## Calculated density, mean nearest-neighbour distance and formation energy of crystals that contain arsenic

Calculated density, mean nearest-neighbour distance and formation energy for 8 crystals that contain arsenic. Method: PET-OMat-S. Code: UPET 0.3.1. Mean atomic mass was taken from the chemical formula. No calculation involved.

\begin{tabular}{lrrrrr}
\hline
crystal & structure & mean atomic mass (u) & density (g/cm³) & mean nearest-neighbour distance (Å) & formation energy (eV/atom) \\
\hline
Ge3As4 & P6\_3/m & 73.94 & 4.45 & 2.517 & 0.19 \\
W4MoAs4C & P3m1 & 114.30 & 12.57 & 2.471 & 0.14 \\
In12BiSb2As3P6 & P1 & 93.37 & 5.19 & 2.634 & -0.15 \\
In2AsP & Cm & 83.88 & 4.97 & 2.606 & -0.23 \\
Ga4In2As3P3 & P1 & 68.85 & 4.75 & 2.448 & -0.31 \\
Ni2AsP & Amm2 & 55.82 & 6.88 & 2.338 & -0.34 \\
Na4NiPdAs4 & C2/m & 55.68 & 4.16 & 2.676 & -0.39 \\
Al3InAs2P2 & Fmm2 & 50.94 & 3.61 & 2.441 & -0.46 \\
\hline
\end{tabular}

Where the density is higher, the mean atomic mass is mostly higher as well. Ni2AsP is an exception with respect to Ge3As4. Its density is higher (6.88 g/cm³ against 4.45 g/cm³), but its mean atomic mass is lower (55.82 u against 73.94 u). Why is Ge3As4 less dense than Ni2AsP, with heavier atoms? The volume per atom is 27.6 Å³ for Ge3As4 and 13.5 Å³ for Ni2AsP. Density is mean atomic mass divided by volume per atom. The extra volume outweighs the extra mass. Density runs from 3.61 g/cm³ for Al3InAs2P2 up to 12.57 g/cm³ for W4MoAs4C.